The density and volume per atom of crystals that contain antimony, as calculated

Here are 9 crystals that contain antimony with their density and volume per atom, calculated with PET-OMat-S using UPET. Unlike the other columns, the mean atomic mass is simply worked out from the formula.

\begin{tabular}{lrrrr}
\hline
crystal & structure & density (g/cm³) & mean atomic mass (u) & volume per atom (Å³) \\
\hline
InB3Sb2P2 & R3m & 5.1 & 56.59 & 18.4 \\
FeNi6Sb & P4/mmm & 9.2 & 66.22 & 12.0 \\
Mg5Co9Sb7 & P-6 & 7.0 & 71.63 & 17.1 \\
VGe2Sb & R3m & 6.6 & 79.49 & 20.1 \\
AlInSbAs & P222\_1 & 4.7 & 84.62 & 29.7 \\
TaNbSbAs2P & Cm & 8.3 & 96.07 & 19.2 \\
CrSb2 & Pnn2 & 6.9 & 98.51 & 23.7 \\
In8Sb7As & R3 & 5.9 & 115.36 & 32.2 \\
Au3Sb & Pmmn & 14.6 & 178.17 & 20.3 \\
\hline
\end{tabular}

Of all the crystals here, In8Sb7As has the largest volume per atom (32.2 Å³) and FeNi6Sb the smallest (12.0 Å³). There is a tendency for a larger volume per atom to come with a higher mean atomic mass. Against this, AlInSbAs has a larger volume per atom than Au3Sb (29.7 Å³ against 20.3 Å³), while its mean atomic mass is lower: 84.62 u against 178.17 u. A mean volume per atom of 27.0 Å³ holds for the 3 crystals that contain arsenic, compared with 18.6 Å³ for the others.